Table of minimum direct gap, volume per atom and formation energy, calculated with PBEsol+D3(BJ) in VASP 6.6.1, covering 7 crystals of space group R3m.

\begin{tabular}{lrrr}
\hline
crystal & minimum direct gap (eV) & volume per atom (Å³) & formation energy (eV/atom) \\
\hline
In2TeSe & 0.272 & 30.143 & -0.302 \\
Al2TeSe & 1.164 & 26.127 & -0.379 \\
In2SeS & 0.487 & 26.027 & -0.502 \\
In2AsP & 0.151 & 26.010 & -0.131 \\
LiAlSe2 & 0.887 & 21.796 & -0.900 \\
Zn2In2S5 & 0.307 & 20.913 & -0.697 \\
NaHS & 3.353 & 15.531 & -0.794 \\
\hline
\end{tabular}

In2TeSe has the largest volume per atom, at 30.143 Å³. NaHS has the smallest, at 15.531 Å³. The volume per atom broadly follows the formation energy: a higher formation energy usually comes with a larger volume per atom. In2AsP goes against this: its formation energy is higher than that of Al2TeSe (-0.131 eV/atom against -0.379 eV/atom), yet its volume per atom of 26.010 Å³ is smaller than the 26.127 Å³ of Al2TeSe. Taking only the 4 crystals that contain selenium gives a mean volume per atom of 26.023 Å³. All other entries give 20.818 Å³.